Calculated volume per atom, formation energy, density and density of states near the Fermi level of crystals of space group Fm-3m that contain tungsten

The table lists volume per atom, formation energy, density and density of states near the Fermi level for 6 crystals of space group Fm-3m that contain tungsten, calculated with PBE in SIESTA.

\begin{tabular}{lrrrr}
\hline
crystal & volume per atom (Å³) & formation energy (eV/atom) & density (g/cm³) & DOS within 0.2 eV of the Fermi level (states/eV per atom) \\
\hline
Sr2CuWO6 & 12.86 & -2.330 & 6.70 & 0.39 \\
Sr2CuWS6 & 22.02 & -0.953 & 4.64 & 0.53 \\
Sr2CuWSe6 & 25.84 & -0.714 & 5.76 & 0.67 \\
TaW3 & 16.62 & -0.088 & 18.29 & 0.39 \\
NbW3 & 16.56 & -0.070 & 16.15 & 0.41 \\
W3Mo & 16.09 & -0.005 & 16.70 & 0.52 \\
\hline
\end{tabular}

Crystals whose density of states near the Fermi level is higher tend to have a larger volume per atom as well. This does not hold for W3Mo and TaW3. Although W3Mo has the higher density of states near the Fermi level (0.52 states/eV per atom against 0.39 states/eV per atom), its volume per atom of 16.09 Å³ is smaller than the 16.62 Å³ of TaW3. In the series Sr2CuWO6 12.86 Å³, Sr2CuWS6 22.02 Å³, Sr2CuWSe6 25.84 Å³, the volume per atom increases with each step down the group. Values of volume per atom run from 12.86 Å³ (Sr2CuWO6) up to 25.84 Å³ (Sr2CuWSe6). The density of states near the Fermi level of Sr2CuWS6 (0.53 states/eV per atom) is close to that of W3Mo (0.52 states/eV per atom), while the volumes per atom differ clearly (22.02 Å³ and 16.09 Å³).